**Computed Debye temperature and longitudinal speed of sound of crystals that contain germanium**

The table lists 12 crystals that contain germanium with their Debye temperature and longitudinal speed of sound. We calculated these values with PET-OMat-S, using UPET.

| crystal | structure | elastic Debye temperature (K) | longitudinal speed of sound (km/s) |
|---|---|---|---|
| Nb3Co3Si2GeSn | Pm | 359.1 | 5.51 |
| Hf8Al3Ge | P422 | 288.1 | 4.23 |
| Co2Pt2Si3Ge | Pm | 378.8 | 5.21 |
| Mo10Si3Ge3 | Fmm2 | 467.2 | 6.36 |
| NiPdGe2 | P2_1/m | 309.8 | 4.65 |
| Co2NiSiGe | P3m1 | 435.6 | 6.07 |
| SiGe4Sn | Imm2 | 312.1 | 4.64 |
| ZrSiGe2 | Amm2 | 326.6 | 5.08 |
| VInGeC | R3m | 163.4 | 3.94 |
| HfTaSiGe | P2_1/m | 285.6 | 4.41 |
| Cu4Hg2GeSnS8 | Amm2 | 253.7 | 4.20 |
| Zn2Ge2SbP3 | C2 | 349.2 | 5.08 |

- At 6.36 km/s, Mo10Si3Ge3 shows the highest longitudinal speed of sound of the set. VInGeC shows the lowest, with 3.94 km/s.
- We observe a positive trend between the longitudinal speed of sound and the Debye temperature. Exceptions may occur.
- An exception appears for Nb3Co3Si2GeSn and Co2Pt2Si3Ge. Their longitudinal speeds of sound are 5.51 km/s and 5.21 km/s, so the longitudinal speed of sound of Nb3Co3Si2GeSn is higher. Their Debye temperatures are 359.1 K and 378.8 K, so the Debye temperature of Nb3Co3Si2GeSn is lower.